Calculated band gaps of crystals of three elements

For 10 crystals of three elements, we calculated the band gaps with PW91, using FLEUR. The results are collected in the table below. We used structures that had previously been relaxed with LDA. The mean atomic mass in the table is not a calculated quantity. It follows directly from the chemical formula.

| crystal | band gap (eV) | mean atomic mass (u) |
|---|---|---|
| GaAlAs2 (P-4m2) | 1.1 | 62 |
| LuAlO3 (R32) | 4.3 | 50 |
| Mg3SeS2 (P3m1) | 2.9 | 36 |
| Hf2CN (P4/mmm) | 0.0 | 96 |
| Ga5Sb4As (P4/mmm) | 0.0 | 91 |
| MgZnCu (Imma) | 0.0 | 51 |
| CdPbS2 (R3m) | 1.2 | 96 |
| ZrTiGe2 (Amm2) | 0.0 | 71 |
| Li2CuO2 (C2/c) | 0.0 | 22 |
| Sc3Al2N5 (Immm) | 0.5 | 26 |

LuAlO3 and MgZnCu have almost the same mean atomic mass (50 u and 51 u) but a clearly different band gap: 4.3 eV against 0.0 eV. We find no clear relation between the mean atomic mass and the band gap in this table. The mean band gap is 2.0 eV among the 3 entries that contain aluminium and 0.6 eV among those that do not.